Sheets that contain oxygen: electron affinity, ionisation energy and minimum direct gap

For 7 sheets that contain oxygen we ran PBE0@PBE calculations in GPAW 26.7.0. The table shows the resulting electron affinity, ionisation energy and minimum direct gap. The crystal structures had been relaxed with r2SCAN+D3(BJ) before these calculations.

| crystal | form | electron affinity (eV) | ionisation energy (eV) | minimum direct gap (eV) |
|---|---|---|---|---|
| Ge2CO2 | 3 layers | 5.055 | 8.73 | 3.67 |
| AgNO2 | single layer | 4.418 | 7.71 | 4.02 |
| PbO | 3 layers | 2.006 | 5.93 | 4.21 |
| BiClO | 2 layers | 4.183 | 8.52 | 5.05 |
| MgH2O2 | 3 layers | 0.519 | 6.19 | 5.68 |
| CaH2O2 | 3 layers | 0.539 | 6.60 | 6.07 |
| AlHO2 | 3 layers | 0.598 | 7.30 | 6.70 |

The largest electron affinity in the table belongs to Ge2CO2 (5.055 eV). The smallest electron affinity belongs to MgH2O2 (0.519 eV). On the whole, a larger electron affinity goes with a smaller minimum direct gap in this table. Expect some exceptions. An example that breaks the pattern: AlHO2 (electron affinity 0.598 eV, minimum direct gap 6.70 eV) and MgH2O2 (electron affinity 0.519 eV, minimum direct gap 5.68 eV). Although the electron affinity of AlHO2 is larger, its minimum direct gap is larger. Averaged over the 3 crystals that contain hydrogen, the electron affinity is 0.552 eV, compared with 3.915 eV for the rest.